Crystals that contain aluminium: calculated maximum zone-centre phonon frequency without LO shift and volume per atom

We computed the maximum zone-centre phonon frequency without LO shift and volume per atom of 11 crystals that contain aluminium with SevenNet-0+D3(BJ) in SevenNet. The values are listed below.

```
crystal    structure  max. phonon at Γ, no LO shift (cm⁻¹)  volume per atom (Å³)
Al3Ga4As7         P1                                322.72                  22.8
ZnAl2S4       spinel                                440.33                  17.7
YAlInN3         I4mm                                632.18                  12.1
La2AlInO6        R-3                                690.90                  12.5
YScAlN3         I4mm                                724.60                  11.7
LaAlO3          P3m1                                724.71                  12.9
YAlO3           P3m1                                725.39                  11.7
LaYAl2O6       I-42m                                757.89                  10.5
LaScAl2O6        R32                                771.37                  10.3
YScAl2O6       P-3m1                                822.82                  11.1
LaAlSi2O7       C2/m                               1050.79                  11.5
```

The maximum zone-centre phonon frequency without LO shift ranges from 322.72 cm⁻¹ for Al3Ga4As7 to 1050.79 cm⁻¹ for LaAlSi2O7. Looking down the table, one sees that the maximum zone-centre phonon frequency without LO shift mostly runs opposite to the volume per atom: crystals with a larger volume per atom usually have a lower maximum zone-centre phonon frequency without LO shift. A comparison of LaAlO3 with YAlInN3 runs against this tendency: LaAlO3 has a larger volume per atom (12.9 Å³ against 12.1 Å³), and yet its maximum zone-centre phonon frequency without LO shift, 724.71 cm⁻¹, is higher than the 632.18 cm⁻¹ of YAlInN3. The tendency is broken again by LaAlSi2O7 and LaYAl2O6. For LaAlSi2O7 we find a larger volume per atom than for LaYAl2O6, namely 11.5 Å³ against 10.5 Å³, and yet a maximum zone-centre phonon frequency without LO shift of 1050.79 cm⁻¹, which is higher than the 757.89 cm⁻¹ found for LaYAl2O6.